## Computed Poisson's ratio, longitudinal speed of sound and Young's modulus for crystals of space group Cm

Calculations with PET-MAD-S 1.6 in UPET have now been completed for 11 crystals of space group Cm, and the table presents the resulting Poisson's ratio, longitudinal speed of sound and Young's modulus.

```
crystal        Poisson's ratio  longitudinal speed of sound (km/s)  Young's modulus (GPa)
Tl3AsSeS2                0.327                                1.98                     18
Cd10Te8SeS               0.357                                3.19                     34
Cd6Te5Se                 0.350                                3.16                     35
Mg3Zn2CdSe3S3            0.325                                4.75                     59
AlIn4Sb2As3              0.290                                4.01                     66
Zn3Cd2SeS4               0.332                                4.60                     66
Al6Sb5As                 0.269                                4.71                     73
AlIn4BAs5P               0.285                                4.59                     84
Ga6Sb4AsP                0.238                                4.36                     86
AlIn2AsP2                0.280                                5.01                     87
TaNb4N5                  0.194                                7.52                    486
```

At the upper end of the range, TaNb4N5 reaches a longitudinal speed of sound of 7.52 km/s. At the lower end stands Tl3AsSeS2, with 1.98 km/s. Where the Young's modulus is higher, the longitudinal speed of sound is usually higher too. Ga6Sb4AsP and Mg3Zn2CdSe3S3 form an exception: the higher Young's modulus belongs to Ga6Sb4AsP (86 GPa, compared with 59 GPa), whereas its longitudinal speed of sound (4.36 km/s) is lower than that of Mg3Zn2CdSe3S3 (4.75 km/s). Taking separately the 5 crystals that contain selenium, one obtains a mean longitudinal speed of sound of 3.54 km/s. The other crystals give a mean of 5.03 km/s.